# Calculated values for crystals that contain copper: mean nearest-neighbour distance and density

Here we turn to 11 crystals that contain copper. Their mean nearest-neighbour distance and density, as listed in the table, come from calculations with PET-MAD-S 1.6 performed in UPET. The column for mean atomic mass stands apart from the others, being derived from the formula rather than calculated.

```
crystal,structure,mean atomic mass (u),mean nearest-neighbour distance (Å),density (g/cm³)
NaCuS,P4/nmm,40,2.5671,3.966
Cu3SbS4,I-42m,55,2.3069,4.723
CuAg2AsS4,I-4,60,2.3162,4.757
ZnCu2,C2/m,64,2.5539,8.764
ZnCu,R-3m,64,2.5265,8.622
MgCuSn,half-Heusler,69,2.6767,5.809
Cs2TiCu2Se4,P4_2/mcm,84,2.7075,5.080
Cu2HgGeTe4,I-42m,114,2.6158,6.572
TlCu2Te2,I4/mmm,117,2.8108,7.865
In8CuAu,C222,118,2.7485,8.239
TaCu,R-3m,122,2.7723,13.337
```

The largest mean nearest-neighbour distance in the table, 2.8108 Å, belongs to TlCu2Te2, whereas Cu3SbS4 has the smallest, 2.3069 Å. Crystals with a larger mean nearest-neighbour distance tend to have a higher mean atomic mass as well. Counter to this trend, the mean nearest-neighbour distance of NaCuS (2.5671 Å) is larger than that of CuAg2AsS4 (2.3162 Å), and yet the mean atomic mass of NaCuS (40 u) is lower than that of CuAg2AsS4 (60 u).